Calculated values of the maximum gap near the Fermi level and defect formation energy are reported for 10 point defects in crystals that contain tungsten. All calculations were performed with VASP at the r2SCAN+D3(BJ) level.

\begin{tabular}{lrrrr}
\hline
crystal & crystal structure & defect & max. gap near the Fermi level (eV) & defect formation energy (eV) \\
\hline
WMoSe4 & P-6m2 & Se-on-W antisite, cell of 24 atoms & 0.36 & 5.2 \\
WSeS & Pm & S vacancy (site 1 of 4), cell of 23 atoms & 0.45 & 3.8 \\
WS2 & P6\_3/mmc & H interstitial, cell of 25 atoms & 0.65 & 1.8 \\
WMoSeS3 & P3m1 & W-on-Mo antisite (next to 6 S), cell of 36 atoms & 0.83 & 0.2 \\
WMoS4 & P-6m2 & O interstitial, cell of 25 atoms & 0.80 & 1.7 \\
W2SeS3 & P3m1 & Se-on-W antisite (next to 6 S), cell of 24 atoms & 0.50 & 6.3 \\
W2Se3S & C2/m & Se vacancy (site 3 of 3), cell of 23 atoms & 0.52 & 3.1 \\
WMoTeS3 & P3m1 & Mo-on-W antisite, cell of 24 atoms & 0.50 & -0.3 \\
WMo3S8 & Imm2 & S vacancy (site 3 of 4), cell of 23 atoms & 0.35 & 3.4 \\
W2Mo3Se7S3 & Cm & S-on-Mo antisite (next to 6 Se), cell of 30 atoms & 0.32 & 5.2 \\
\hline
\end{tabular}

A broad inverse correlation between maximum gap near the Fermi level and defect formation energy is observed, with a larger maximum gap near the Fermi level mostly going together with a lower defect formation energy. An exception is provided by the Se-on-W antisite in W2SeS3 and the S vacancy in WMo3S8: the Se-on-W antisite in W2SeS3 has the larger maximum gap near the Fermi level (0.50 eV against 0.35 eV), yet its defect formation energy is higher (6.3 eV against 3.4 eV). The largest maximum gap near the Fermi level is found for the W-on-Mo antisite in WMoSeS3 (0.83 eV), the smallest for the S-on-Mo antisite in W2Mo3Se7S3 (0.32 eV).

Neutral defects are considered, with energies referenced to the pure elements as the source and sink of atoms.